## Lattice parameter a and formation energy of crystals of the CsCl type

We calculated the lattice parameter a and formation energy of 16 crystals of the CsCl type with PET-OMAD-S. The runs were done in UPET 0.3.1. The table shows the results.

```
crystal,a (Å),formation energy (eV/atom)
CuRu,2.9174,0.48
AlIr,2.9890,-0.92
GaCu,2.9931,0.00
VRe,3.0041,-0.36
TiRh,3.0674,-0.74
TiZn,3.0988,-0.22
TiPt,3.1375,-0.76
TiSe,3.1616,-0.94
AlGa,3.2448,0.08
InAu,3.4235,-0.08
InGe,3.5177,0.19
SbAs,3.5255,0.27
SnSe,3.6047,-0.23
BaS,3.7842,-1.94
LiI,3.8118,-1.07
SnPb,3.8241,0.03
```

The largest value of the lattice parameter a is 3.8241 Å, for SnPb. The smallest is 2.9174 Å, for CuRu. No clear tendency connects the formation energy with the lattice parameter a in these crystals.